## Computed band gap and formation energy for a set of crystals of space group P-1

The following table collects band gap and formation energy for 8 crystals of space group P-1. These are calculated values, obtained with PBE using Quantum ESPRESSO 7.5.

| crystal | band gap (eV) | formation energy (eV/atom) |
|---|---|---|
| Al2SiO5 | 5.4 | −2.900 |
| Ta4AgBiO12 | 2.6 | −2.304 |
| Nb4AgBiO12 | 2.3 | −2.234 |
| V4AgBiO12 | 1.5 | −2.032 |
| NaLiAg8Cl10 | 1.4 | −0.724 |
| RuP4 | 1.1 | −0.476 |
| Nb2RuWO8 | 0.0 | −1.844 |
| TiW2MoSi8 | 0.0 | −0.401 |

The formation energy and the band gap tend to move in opposite directions: where the formation energy is higher, the band gap is mostly smaller. RuP4 and Nb2RuWO8 are one example that goes against this tendency. RuP4 has the higher formation energy (−0.476 eV/atom against −1.844 eV/atom), but its band gap is larger: 1.1 eV against 0.0 eV. The series V4AgBiO12 1.5 eV, Nb4AgBiO12 2.3 eV, Ta4AgBiO12 2.6 eV differs in a single element, taken further down the same group each time. Along it the band gap grows at every step.

Calculations with PBE usually give band gaps that are smaller than measured.